**Crystals of two elements: density, Drude plasma energy and product of resistivity and mean free path**

The table lists the density, Drude plasma energy and product of resistivity and mean free path of 9 crystals of two elements. All values were calculated with PBE in VASP.

| crystal | structure | density (g/cm³) | Drude plasma energy (eV) | resistivity × mean free path (×10⁻¹⁶ Ω m²) |
|---|---|---|---|---|
| VPd3 | I4/mmm | 10.44 | 4.060 | 11.1 |
| CoTc | P4/mmm | 10.56 | 7.039 | 4.8 |
| Ta2Ag | CdI2 type | 14.25 | 5.990 | 8.9 |
| CaGa | Cmcm | 3.48 | 4.067 | 17.8 |
| NiPd | NiAs type | 10.26 | 5.652 | 5.8 |
| CuIr | P4/nmm | 15.86 | 4.675 | 10.1 |
| Ti3Be | Immm | 4.19 | 2.644 | 14.9 |
| SnSb | I4mm | 6.43 | 6.785 | 13.6 |
| LiAl | Fd-3m | 1.76 | 3.005 | 32.3 |

No crystal in the table exceeds the density of CuIr, which is 15.86 g/cm³. None falls below that of LiAl, which is 1.76 g/cm³. The table shows a tendency. A larger product of resistivity and mean free path usually comes with a lower density. Compare CuIr with CoTc. CuIr has the larger product of resistivity and mean free path of the two, 10.1 ×10⁻¹⁶ Ω m² against 4.8 ×10⁻¹⁶ Ω m². Its density is still higher, 15.86 g/cm³ against 10.56 g/cm³. This pair is an exception.